**Results for crystals that contain nickel: shear modulus and maximum zone-centre phonon frequency without LO shift**

You'll find 8 crystals that contain nickel listed below together with their shear modulus and maximum zone-centre phonon frequency without LO shift, each calculated with PET-OMat-S using UPET 0.3.1.

```
crystal       structure  shear modulus (GPa)  max. phonon at Γ, no LO shift (cm⁻¹)
Zn2Ni6C           Fm-3m                76.87                                 657.0
Al5Ni              P2/m                34.56                                 377.7
NiMo3        Cu3Au type                46.26                                 246.3
Fe3Ni5Pt4          Amm2                87.73                                 240.3
HfNiGe     half-Heusler                84.36                                 237.1
Ni3PtSiGe          P3m1                48.61                                 347.9
Ni4Hg3Sn3          P2/m                32.78                                 204.2
Mn6Ni5Pt           P2/m                45.15                                 263.2
```

The maximum zone-centre phonon frequency without LO shift is highest for Zn2Ni6C, at 657.0 cm⁻¹, and lowest for Ni4Hg3Sn3, at 204.2 cm⁻¹. Comparing maximum zone-centre phonon frequency without LO shift with shear modulus across these crystals, I find no recognisable pattern.